### Crystals with the rock-salt structure: elastic constant C11, mean nearest-neighbour distance and transverse speed of sound

We calculated the elastic constant C11, mean nearest-neighbour distance and transverse speed of sound of 8 crystals with the rock-salt structure with AM05, using SIESTA 5.4.2. The results are shown in the table below.

| crystal | C11 (GPa) | mean nearest-neighbour distance (Å) | transverse speed of sound (km/s) |
|---|---|---|---|
| TaC | 784.10 | 2.217 | 3.970 |
| MoC | 750.34 | 2.166 | 4.437 |
| VC | 702.10 | 2.061 | 6.181 |
| TiN | 640.32 | 2.107 | 6.073 |
| HfN | 629.19 | 2.251 | 3.461 |
| ZrN | 590.68 | 2.279 | 4.708 |
| PbO | 168.21 | 2.611 | 1.973 |
| KI | 24.18 | 3.565 | 1.373 |

Comparing any two crystals in the table, the one with the larger mean nearest-neighbour distance will usually have the lower transverse speed of sound. This is a general pattern rather than a rule without exceptions. ZrN does not follow this pattern. Its mean nearest-neighbour distance of 2.279 Å is larger than the 2.217 Å of TaC, yet its transverse speed of sound, 4.708 km/s, is higher than that of TaC (3.970 km/s). Look at the series TiN 2.107 Å, ZrN 2.279 Å, HfN 2.251 Å. The crystals share all elements but one, and that one moves down a group. The mean nearest-neighbour distance changes along the way, but not always in the same direction.